Below are the band gaps of 8 crystals that contain hafnium. The values are results of WC calculations carried out with FLEUR. The geometries were taken from earlier relaxations with PBE+D3(BJ). Values of the mean atomic mass follow from the composition and were not obtained from the calculations.

| crystal | structure | band gap (eV) | mean atomic mass (u) |
|---|---|---|---|
| ZrHf3S8 | P-3m1 | 0.68 | 73.6 |
| ZrHfSe2S2 | Pm | 0.36 | 82.0 |
| HfPtS4 | P2/m | 0.60 | 83.6 |
| HfSn3Se8 | P-3m1 | 0.00 | 97.2 |
| Hf5Se8S2 | P-3m1 | 0.19 | 105.9 |
| Hf5Se8S2 | P3m1 | 0.18 | 105.9 |
| HfSe2 | CdI2 type | 0.18 | 112.1 |
| HfPtSe4 | P2/m | 0.00 | 114.9 |

For most crystals in the table, a higher mean atomic mass corresponds to a smaller band gap. This does not hold for HfSe2 and HfSn3Se8: HfSe2 has the higher mean atomic mass of the two, 112.1 u compared with 97.2 u, while its band gap of 0.18 eV is larger than the 0.00 eV of HfSn3Se8. Averaged over the 5 crystals that contain sulfur, the band gap is 0.40 eV, compared with 0.06 eV for the remaining crystals.